For 12 crystals of space group P3m1 that contain arsenic, the table gives the formation energy, estimated Vickers hardness and elastic constant C12 as obtained from MACE-MPA-0+D3(BJ) calculations carried out with MACE 0.3.16.

```
crystal	formation energy (eV/atom)	estimated Vickers hardness (GPa)	C12 (GPa)
AlGa2AsP2	-0.4266	6	61.91
Al3AsP2	-0.5276	6	70.44
GaAlAs2	-0.3716	5	65.61
Al4SbAs2P	-0.3425	5	62.14
Ga4SbAs2P	-0.2498	5	47.09
Al6SbAs5	-0.3527	5	61.33
Ga5InAs6	-0.2783	5	53.48
AlIn2AsP2	-0.2530	4	54.80
Ga6As5N	-0.2131	4	65.31
AlGaInAs3	-0.2838	4	50.08
In4SbAs2P	-0.1296	3	47.30
In6SbAs5	-0.1459	3	40.82
```

There is a general tendency in the table for the elastic constant C12 to be lower when the formation energy is higher. Ga6As5N and AlGaInAs3 show that the rule can fail. The formation energy is higher for Ga6As5N (−0.2131 eV/atom) than for AlGaInAs3 (−0.2838 eV/atom), whereas the elastic constant C12 is higher for Ga6As5N (65.31 GPa) than for AlGaInAs3 (50.08 GPa). The elastic constant C12 ranges from 40.82 GPa for In6SbAs5 to 70.44 GPa for Al3AsP2.